**Computed formation energy, mean nearest-neighbour distance, band gap and effective electron mass for crystals of four elements**

Here are the calculated formation energy, mean nearest-neighbour distance, band gap and effective electron mass of 10 crystals of four elements. Method: r2SCAN, run in the unnamed code.

\begin{tabular}{lrrrr}
\hline
crystal & formation energy (eV/atom) & mean nearest-neighbour distance (Å) & band gap (eV) & electron mass (mₑ) \\
\hline
Ti2Pt2SiGe (R3m) & -1.02 & 2.54 & 1.09 & 0.6 \\
Sr2TiPbO6 (P4mm) & -2.63 & 2.08 & 2.07 & 0.7 \\
Ca2H3NO6 (P-62m) & -1.69 & 1.31 & 3.37 & 2.0 \\
YSc3InN5 (R3m) & -1.65 & 2.29 & 0.88 & 0.4 \\
Sr4AlSbO8 (C2/m) & -2.86 & 2.10 & 3.49 & 0.5 \\
Ca2TiPbO6 (P4/mmm) & -2.47 & 2.11 & 0.77 & 0.2 \\
LuScTa2O8 (I-4m2) & -3.31 & 1.89 & 4.49 & 1.2 \\
Cd2Pb3Te3Se2 (Cm) & -0.47 & 2.82 & 1.22 & 0.7 \\
Mg2GaCuSe4 (I-42m) & -0.99 & 2.46 & 1.43 & 0.2 \\
Y2Ga9InN12 (P1) & -0.69 & 1.96 & 1.80 & 0.2 \\
\hline
\end{tabular}

- Cd2Pb3Te3Se2 has the largest mean nearest-neighbour distance, at 2.82 Å. Ca2H3NO6 has the smallest mean nearest-neighbour distance, at 1.31 Å.
- A larger mean nearest-neighbour distance tends to go with a smaller band gap.
- Compare Cd2Pb3Te3Se2 and Ca2TiPbO6. Cd2Pb3Te3Se2 has a larger mean nearest-neighbour distance (2.82 Å, against 2.11 Å for Ca2TiPbO6), but a larger band gap (1.22 eV, against 0.77 eV).
- Sr4AlSbO8 and Y2Ga9InN12 break the trend too. The mean nearest-neighbour distance is 2.10 Å for Sr4AlSbO8 and 1.96 Å for Y2Ga9InN12, so it is larger for Sr4AlSbO8. The band gap is 3.49 eV for Sr4AlSbO8 and 1.80 eV for Y2Ga9InN12, so Sr4AlSbO8's band gap is larger.

Whether every crystal here can be made is not clear from these calculations. Some are hypothetical.